## Crystals that contain vanadium: calculated degree of spin polarisation near the Fermi level and mean nearest-neighbour distance

For 10 crystals that contain vanadium, the table reports degree of spin polarisation near the Fermi level and mean nearest-neighbour distance. All entries come from r2SCAN+rVV10 calculations run in VASP.

```json
[
  {"crystal": "VGe3 (Pm-3n)", "degree of spin polarisation (%)": 8.2, "mean nearest-neighbour distance (Å)": 2.608},
  {"crystal": "VWSe2S2 (P-6m2)", "degree of spin polarisation (%)": 33.7, "mean nearest-neighbour distance (Å)": 2.449},
  {"crystal": "VCrSe2S2 (P3m1)", "degree of spin polarisation (%)": 41.4, "mean nearest-neighbour distance (Å)": 2.366},
  {"crystal": "VPt (CsCl type)", "degree of spin polarisation (%)": 47.6, "mean nearest-neighbour distance (Å)": 2.691},
  {"crystal": "VPt2S6 (C2/m)", "degree of spin polarisation (%)": 63.6, "mean nearest-neighbour distance (Å)": 2.387},
  {"crystal": "VSi3 (Pm-3n)", "degree of spin polarisation (%)": 64.9, "mean nearest-neighbour distance (Å)": 2.430},
  {"crystal": "VPtSe2S2 (P-3m1)", "degree of spin polarisation (%)": 72.5, "mean nearest-neighbour distance (Å)": 2.456},
  {"crystal": "NbVO4 (I-4m2)", "degree of spin polarisation (%)": 84.1, "mean nearest-neighbour distance (Å)": 1.987},
  {"crystal": "VO2 (rutile)", "degree of spin polarisation (%)": 100.0, "mean nearest-neighbour distance (Å)": 1.912},
  {"crystal": "VAlO3 (cubic perovskite)", "degree of spin polarisation (%)": 100.0, "mean nearest-neighbour distance (Å)": 1.941}
]
```

At 2.691 Å, the mean nearest-neighbour distance of VPt is the largest listed. VO2 sits at the other end with 1.912 Å. Sorting by mean nearest-neighbour distance shows a tendency: the larger the mean nearest-neighbour distance, the lower the degree of spin polarisation near the Fermi level, with some departures. VPtSe2S2 and VCrSe2S2 run against this tendency: VPtSe2S2 has the larger mean nearest-neighbour distance of the two (2.456 Å against 2.366 Å), yet its degree of spin polarisation near the Fermi level is higher (72.5 % against 41.4 %). For VWSe2S2 and VPtSe2S2, the mean nearest-neighbour distance hardly differs (2.449 Å against 2.456 Å), while the degree of spin polarisation near the Fermi level does (33.7 % against 72.5 %).

These calculations leave open whether each crystal can be made. Some are known only on paper.